For 14 crystals that contain fluorine, the table lists minimum direct gaps. These are calculated values, obtained with LDA in FLEUR. I should mention that the crystal structures were relaxed beforehand with PBE, not with the method used here. The mean atomic mass follows from the formula alone and needs no calculation of this kind.

```
crystal                    minimum direct gap (eV)  mean atomic mass (u)
BaPbI2F2 (R-3m)                                2.4                 106.1
BaPbCl2F2 (R-3m)                               3.5                  75.6
CsAgF2 (P4/mmm)                                1.6                  69.7
RbHgF3 (cubic perovskite)                      2.5                  68.6
La4N3F3 (P2/m)                                 1.0                  65.5
CsRbF2 (P4/mmm)                                4.8                  64.1
Cd2PbF6 (I4/mmm)                               3.1                  60.7
LaLuF6 (P2/m)                                  6.3                  53.5
RbF (zinc blende)                              4.7                  52.2
RbF (CsCl type)                                5.5                  52.2
CsNaF2 (P4/mmm)                                3.9                  48.5
BaGeF6 (R-3m)                                  5.3                  40.5
ZnF2 (Pbcn)                                    3.4                  34.5
MgF2 (rutile)                                  6.5                  20.8
```

The minimum direct gap ranges from 1.0 eV for La4N3F3 up to 6.5 eV for MgF2. If you compare two crystals, the one with the larger minimum direct gap usually has the lower mean atomic mass.

LaLuF6 has a larger minimum direct gap than ZnF2 (6.3 eV against 3.4 eV), but its mean atomic mass, 53.5 u, is higher than that of ZnF2, 34.5 u. Likewise, BaPbCl2F2 has a minimum direct gap of 3.5 eV and La4N3F3 one of 1.0 eV, so the minimum direct gap of BaPbCl2F2 is larger. Even so, the mean atomic mass of BaPbCl2F2 (75.6 u) is higher than that of La4N3F3 (65.5 u).